Tantalum vacancies in crystals that contain oxygen and their maximum shift of a host atom and outward shift of the neighbours

For 15 tantalum vacancies in crystals that contain oxygen, the maximum shift of a host atom and outward shift of the neighbours given below were obtained from PET-OMat-S calculations carried out in UPET.

| crystal | crystal structure | defect | max. shift of a host atom (Å) | mean outward shift of neighbours (Å) |
|---|---|---|---|---|
| LiTa2AgO6 | R3 | Ta vacancy (site 2 of 2), cell of 39 atoms | 1.22 | 0.18 |
| TaAgO3 | R-3c | Ta vacancy, cell of 39 atoms | 0.99 | 0.20 |
| MgTaNbO6 | P4_2nm | Ta vacancy, cell of 35 atoms | 0.71 | 0.23 |
| LiTaO3 | R3c | Ta vacancy, cell of 39 atoms | 0.80 | 0.24 |
| KTaO3 | cubic perovskite | Ta vacancy, cell of 34 atoms | 0.20 | 0.15 |
| BaTaO3 | cubic perovskite | Ta vacancy, cell of 34 atoms | 0.22 | 0.22 |
| TaNbO5 | C2/m | Ta vacancy, cell of 27 atoms | 0.75 | 0.16 |
| LaTaO4 | P2_1/c | Ta vacancy, cell of 23 atoms | 1.39 | -0.17 |
| SrTaO3 | cubic perovskite | Ta vacancy, cell of 39 atoms | 0.32 | 0.10 |
| YScTa2O8 | P2 | Ta vacancy (site 2 of 2), cell of 23 atoms | 0.74 | 0.33 |
| YTaO4 | P2/c | Ta vacancy, cell of 23 atoms | 0.34 | 0.20 |
| LaYTa2O8 | P2 | Ta vacancy (site 1 of 2), cell of 23 atoms | 0.47 | 0.23 |
| BaLi2Ta2O7 | I4/mmm | Ta vacancy, cell of 23 atoms | 0.37 | 0.15 |
| Li2TaNbO6 | R3 | Ta vacancy, cell of 39 atoms | 0.63 | 0.28 |
| Ta3NbO10 | Amm2 | Ta vacancy (site 1 of 3), cell of 27 atoms | 0.55 | -0.13 |

The outward shift of the neighbours ranges from -0.17 Å for the Ta vacancy in LaTaO4 to 0.33 Å for the Ta vacancy in YScTa2O8. Outward shift of the neighbours and maximum shift of a host atom do not appear to be related in any clear way here.